The table below lists the maximum atomic spin moment and density of states near the Fermi level of 9 films that contain cobalt, all calculated with AM05 in SIESTA. For the crystal structures, a relaxation with another method, PBE, was done first.

```
crystal            crystal structure                     film  max. spin moment of an atom (μB)  DOS within 0.2 eV of the Fermi level (states/eV per atom)
Co3W(0001)                  P6_3/mmc                    6.1 Å                               0.7                                                      1.100
Al6Co2Cu4Pt3(001)                  –  13 Å, Co at the surface                               0.8                                                      0.662
Fe3Co2Sb10(001)                    –   8 Å, Co at the surface                               1.5                                                      1.026
CoRh(11-20)                     R-3m                    4.0 Å                               2.1                                                      1.800
CoPd3(111)                Cu3Au type                    4.5 Å                               2.2                                                      1.619
Fe2CoNi2(001)                      –  13 Å, Co at the surface                               2.7                                                      1.032
Fe2CoNi(110)                  P4/mmm                    4.1 Å                               2.9                                                      0.836
Fe4Co(001)                    I4/mmm                    7.1 Å                               3.1                                                      1.217
FeCoPd(100)                     I4mm                    4.2 Å                               3.2                                                      1.003
```

Knowing the density of states near the Fermi level of a crystal here tells you little about its maximum atomic spin moment. If you separate out the 5 crystals that contain iron, their mean maximum atomic spin moment is 2.7 μB, compared with 1.5 μB for the rest.